**Calculated mean nearest-neighbour distance, lattice parameter b and Young's modulus across crystals of space group C2/m that contain copper**

We run LAMMPS with MEAM on 8 crystals of space group C2/m that contain copper and report their calculated mean nearest-neighbour distance, lattice parameter b and Young's modulus in the table.

```
crystal,mean nearest-neighbour distance (Å),b (Å),Young's modulus (GPa)
Ni3Cu4,2.5126,2.5253,178
Ni2Cu3,2.5183,3.5780,175
Ni2Cu5,2.5233,2.5349,164
CoCu2,2.5157,2.5258,160
NiCu4,2.5272,2.5402,156
CoCu4,2.5377,2.5377,148
Cu6Pt,2.5497,2.6143,130
Cu2Pd5,2.5700,2.7502,122
```

A higher Young's modulus tends to go with a smaller mean nearest-neighbour distance in this set. One exception involves Ni2Cu3 and CoCu2. The Young's modulus of Ni2Cu3 is higher (175 GPa against 160 GPa), but its mean nearest-neighbour distance is larger (2.5183 Å against 2.5157 Å). The Young's modulus ranges from 122 GPa for Cu2Pd5 to 178 GPa for Ni3Cu4. The 4 crystals that contain nickel have a mean Young's modulus of 168 GPa, the others one of 140 GPa.